This table contains 12 crystals that contain calcium and their density of states near the Fermi level, maximum atomic spin moment, mean nearest-neighbour distance and degree of spin polarisation near the Fermi level, each calculated with PBE in SIESTA 5.4.2.

```
crystal,structure,DOS within 0.2 eV of the Fermi level (states/eV per atom),max. spin moment of an atom (μB),mean nearest-neighbour distance (Å),degree of spin polarisation (%)
CaFeO3,cubic perovskite,0.212,2.8,2.0486,27.04
Ca2FeSbO6,P4/mmm,0.219,3.6,2.1099,52.67
Ca2TaRuO6,P4/mmm,0.255,0.8,2.1014,45.56
Ca2VPtO6,C2/m,0.276,0.9,2.0546,96.24
CaMnSO,Pmmm,0.336,3.8,2.2645,45.71
CaFeSO,Pmmm,0.440,3.0,2.2332,71.24
Ca2RuSnO6,I4/m,0.461,1.4,2.1004,99.87
CaFeSO,Cmcm,0.594,3.4,2.2083,96.53
CaCoSO,Cmcm,0.595,2.2,2.1729,49.65
CaMnSb2,I4/mmm,0.639,3.7,2.9768,5.92
CaCoSO,Pmmm,0.751,1.8,2.2003,79.14
CaFeCoBi2,I-4m2,0.869,2.9,2.8416,60.17
```

The mean nearest-neighbour distance is mostly larger where the density of states near the Fermi level is higher, though not in every case. The tendency does not hold for CaCoSO (Cmcm) and CaMnSO. The density of states near the Fermi level of CaCoSO (Cmcm) is higher, 0.595 states/eV per atom against 0.336 states/eV per atom, but its mean nearest-neighbour distance, 2.1729 Å, is smaller than that of CaMnSO, 2.2645 Å.

The tendency also fails for Ca2VPtO6 relative to Ca2FeSbO6. With a higher density of states near the Fermi level of 0.276 states/eV per atom compared with 0.219 states/eV per atom, Ca2VPtO6 nevertheless shows a smaller mean nearest-neighbour distance, 2.0546 Å against 2.1099 Å. The density of states near the Fermi level ranges from 0.212 states/eV per atom for CaFeO3 to 0.869 states/eV per atom for CaFeCoBi2. Averaged over the 3 crystals that contain cobalt, the density of states near the Fermi level is 0.738 states/eV per atom, against 0.381 states/eV per atom for the rest.